## Computed densities of crystals that contain nitrogen

Using the unnamed code with PBEsol, we computed the densities of 16 crystals that contain nitrogen. The results are listed in the table. The column with the mean atomic mass was added from the formulas and was not an output of the calculations.

```
crystal  structure  mean atomic mass (u)  density (g/cm³)
GaN      rock salt                 41.87              7.4
HfN      CsCl type                 96.25             14.7
Y2AsN       P4/mmm                 66.69              5.7
VN2         I4/mcm                 26.32              5.9
GaInN2        P3m1                 53.14              6.6
Zr3N4        Fd-3m                 47.10              5.8
ScAl3N4         P1                 22.74              3.4
Si3N4       P6_3/m                 20.04              3.2
Si3N4        I-43d                 20.04              3.5
GaN         P6_3mc                 41.87              6.1
Ge3N4       P6_3/m                 39.13              5.2
YNbN3          R3c                 44.77              5.9
Cr2N         P-31m                 39.33              7.0
BiN      CsCl type                111.49             12.0
YN       rock salt                 51.46              6.0
TaVN2       P4/mmm                 64.98             11.2
```

I found that a higher density usually went together with a higher mean atomic mass. The trend was broken by Cr2N and Y2AsN: although the density of Cr2N (7.0 g/cm³) was higher than that of Y2AsN (5.7 g/cm³), its mean atomic mass (39.33 u) was lower than that of Y2AsN (66.69 u). The atoms of Y2AsN took up more room than those of Cr2N (19.4 Å³ against 9.3 Å³ per atom), which made Y2AsN less dense even though its atoms were heavier. At the top end, the density of HfN was 14.7 g/cm³. At the bottom end was Si3N4 (P6_3/m), with a density of 3.2 g/cm³.